For 13 point defects in crystals that contain indium, the maximum gap near the Fermi level and maximum shift of a host atom were calculated with PBE, using GPAW, and the results are collected in the following table.

| crystal | crystal structure | defect | max. gap near the Fermi level (eV) | max. shift of a host atom (Å) |
|---|---|---|---|---|
| LiInTe2 | P3m1 | In vacancy, cell of 35 atoms | 0.304 | 1.5 |
| GaIn3As4 | P-43m | As-on-Ga antisite, cell of 32 atoms | 0.353 | 0.1 |
| GaIn2As3 | Imm2 | As-on-Ga antisite, −1% biaxial strain in the (001) plane, cell of 30 atoms | 0.419 | 0.2 |
| AlIn3As4 | Pmm2 | As vacancy (next to 1 Al and 3 In), cell of 31 atoms | 0.507 | 0.5 |
| YAl2InN4 | P-42m | Y vacancy, cell of 31 atoms | 0.542 | 0.1 |
| InP | I-4m2 | P interstitial, −1.5% biaxial strain in the (001) plane, cell of 33 atoms | 0.570 | 0.9 |
| Sc4AlInN6 | Cmmm | Al-on-Sc antisite (site 1 of 2), cell of 24 atoms | 0.645 | 0.1 |
| InBi2SbTe3Se3 | – | Sb-on-Bi antisite (next to 4 Se and 2 Te), sheet, cell of 20 atoms | 0.658 | 0.1 |
| In2CdSe4 | P-42m | O interstitial, cell of 29 atoms | 0.856 | 0.5 |
| AlIn2P3 | P3m1 | F interstitial, cell of 25 atoms | 1.098 | 0.3 |
| LiInSe2 | Pna2_1 | In vacancy, cell of 31 atoms | 1.304 | 1.0 |
| GaInS2 | – | Ga-on-In antisite, sheet, cell of 36 atoms | 1.755 | 0.2 |
| Al3InN4 | P-43m | O interstitial, cell of 33 atoms | 1.810 | 0.7 |

No clear relation between the maximum gap near the Fermi level and the maximum shift of a host atom can be seen in this table. The table may be divided into the 3 crystals that contain gallium and the others. The mean maximum shift of a host atom is 0.2 Å in the first group and 0.6 Å in the second.